## Computed outward shift of the neighbours, maximum shift of a host atom and defect formation energy for silicon vacancies

The values in this table come from SevenNet-0 calculations in SevenNet 0.13.0 and cover the outward shift of the neighbours, maximum shift of a host atom and defect formation energy of 10 silicon vacancies.

```
crystal      crystal structure                                       defect  mean outward shift of neighbours (Å)  max. shift of a host atom (Å)  defect formation energy (eV)
CoSi                     P2_13                 Si vacancy, cell of 31 atoms                                -0.012                           0.10                           0.3
Si                       I-43m   Si vacancy (site 4 of 4), cell of 45 atoms                                -0.136                           0.15                           1.8
Si4SnC5                   P3m1   Si vacancy (site 4 of 4), cell of 29 atoms                                 0.218                           0.22                           7.9
HfTi2TaSi8                  Pm   Si vacancy (site 3 of 8), cell of 23 atoms                                 0.013                           0.28                           1.1
SiSn                      R-3m  Si vacancy (next to 4 Sn), cell of 31 atoms                                -0.280                           0.30                           0.5
Co2Ni2Si7Ge               Fmm2   Si vacancy (site 3 of 5), cell of 23 atoms                                -0.016                           0.31                           0.9
SiGe2Sn                  P-4m2                 Si vacancy, cell of 31 atoms                                -0.307                           0.32                           1.1
W4Si5Ge3                    Pm   Si vacancy (site 5 of 5), cell of 23 atoms                                -0.011                           0.34                           0.8
Si7Ge                      R3m   Si vacancy (site 4 of 7), cell of 31 atoms                                 0.270                           0.76                           2.6
Si14GeSn                    Cm  Si vacancy (site 5 of 10), cell of 31 atoms                                -0.313                           1.13                           1.4
```

In this table, the maximum shift of a host atom and the outward shift of the neighbours show no clear relation. Each defect is neutral, and its energy is given for exchange of atoms with the pure elements.